## Overview of electron affinity, ionisation energy and minimum direct gap in films with (110) faces

Calculated with PBE in VASP, the electron affinity, ionisation energy and minimum direct gap of 9 films with (110) faces are collected in the table below.

```
crystal          crystal structure                    film  electron affinity (eV)  ionisation energy (eV)  minimum direct gap (eV)
Ba3ZnP2S(110)               P4/mmm                   6.6 Å                    2.54                   3.299                    0.757
CsRbPtCl6(110)               F-43m                  11.0 Å                    4.85                   6.757                    1.907
Ga2Ag2TeS3(110)                  –  8 Å, Te at the surface                    3.86                   5.538                    1.674
TlI(110)                 rock salt                   7.6 Å                    3.33                   5.201                    2.041
HfSiO4(110)               I4_1/amd                   4.7 Å                    3.89                   7.840                    3.949
SiC(110)               zinc blende        14.0 Å, H-capped                    3.38                   5.063                    1.755
Mg3Zn2O5(110)               I4/mmm                   4.3 Å                    3.04                   5.104                    2.380
GaAgSe2(110)                 I-42d                   4.3 Å                    3.84                   6.002                    2.367
Rb2KScH6(110)                Fm-3m                  13.0 Å                    1.91                   4.630                    2.724
```

Electron affinity ranges from 1.91 eV for Rb2KScH6(110) to 4.85 eV for CsRbPtCl6(110). In most cases, the crystals whose ionisation energy is higher also have a larger electron affinity. Against the tendency, TlI(110) has a higher ionisation energy than SiC(110) (5.201 eV against 5.063 eV) and still an electron affinity that is smaller, 3.33 eV against 3.38 eV.